Below are bulk modulus and longitudinal speed of sound for 9 elemental crystals. All numbers come from our own SevenNet-0 calculations in SevenNet.

\begin{tabular}{lrrr}
\hline
crystal & structure & bulk modulus (GPa) & longitudinal speed of sound (km/s) \\
\hline
Fe & fcc & 36.1 & 3.53 \\
Sn & diamond & 36.8 & 3.13 \\
Ge & diamond & 43.1 & 3.40 \\
Te & Pm-3m & 49.1 & 2.98 \\
Al & hcp & 77.1 & 6.26 \\
Ti & hcp & 98.9 & 4.92 \\
Pd & hcp & 162.7 & 4.40 \\
W & bcc & 300.4 & 4.27 \\
C & diamond & 391.8 & 14.71 \\
\hline
\end{tabular}

C has the highest longitudinal speed of sound in the table, at 14.71 km/s, and Te the lowest, at 2.98 km/s. We see a general tendency for a higher longitudinal speed of sound to go with a higher bulk modulus. Compare Fe with Te: the longitudinal speed of sound of Fe is higher (3.53 km/s against 2.98 km/s), and still its bulk modulus is lower, at 36.1 GPa against 49.1 GPa.